# Band gaps for a set of crystals of space group Amm2

Calculations with WC in FLEUR were carried out for 10 crystals of space group Amm2, and the resulting band gaps are tabulated below. Before the values were computed, the structures were relaxed with PBEsol. It should be kept in mind that the mean atomic mass depends only on the formula and is not a computed result.

| crystal | band gap (eV) | mean atomic mass (u) |
|---|---|---|
| RbNbO3 | 2.2 | 45 |
| LiNbO3 | 2.4 | 30 |
| GaAl3As4 | 1.0 | 56 |
| Zn3GaNi3Sb | 0.0 | 70 |
| HfTi2NbSi8 | 0.0 | 49 |
| AgAu2Pd2Pt | 0.0 | 152 |
| IrRu4W | 0.0 | 130 |
| V2AsP | 0.0 | 52 |
| KNbO3 | 1.9 | 36 |
| NaNbO3 | 2.0 | 33 |

Along LiNbO3 2.4 eV, NaNbO3 2.0 eV, KNbO3 1.9 eV, RbNbO3 2.2 eV, where one element moves down its group while the rest is kept fixed, the band gap rises at some steps and falls at others. On the whole, a larger band gap is accompanied by a lower mean atomic mass, though some exceptions occur. Exceptions do occur. For GaAl3As4, a band gap of 1.0 eV is found together with a mean atomic mass of 56 u, and for HfTi2NbSi8, a band gap of 0.0 eV together with a mean atomic mass of 49 u. Thus GaAl3As4 has the larger band gap, but its mean atomic mass is higher.